We look at the Young's modulus and density of 13 crystals that contain niobium. The numbers are calculated, not measured. The method is PBEsol, and the program is VASP 6.6.1.

```
crystal,structure,Young's modulus (GPa),density (g/cm³)
TiNbAl2Ru4,P4/mmm,288.5,8.88
NbCo6W,P-6m2,371.8,11.59
NbAl2Ru,I-4m2,152.3,6.88
BaSrNbAlO6,F-43m,271.8,6.04
HfNbN2,P4/mmm,416.9,11.40
Nb4C3N,Pm-3m,515.5,8.05
NbMoC2,P4/mmm,503.0,8.36
NbGaPb2O6,P4/mmm,236.4,8.93
TiNbPb2O6,P4/mmm,207.1,8.55
HfNb2N3,I4/mmm,351.4,10.38
TaNb6,I4/mmm,95.3,10.02
Na2TaNbO6,Fm-3m,283.1,5.62
NbMo,Cmme,234.8,9.61
```

Of all crystals in the table, NbCo6W has the highest density, at 11.59 g/cm³. The lowest density belongs to Na2TaNbO6, at 5.62 g/cm³. For these crystals, the density and the Young's modulus appear unrelated.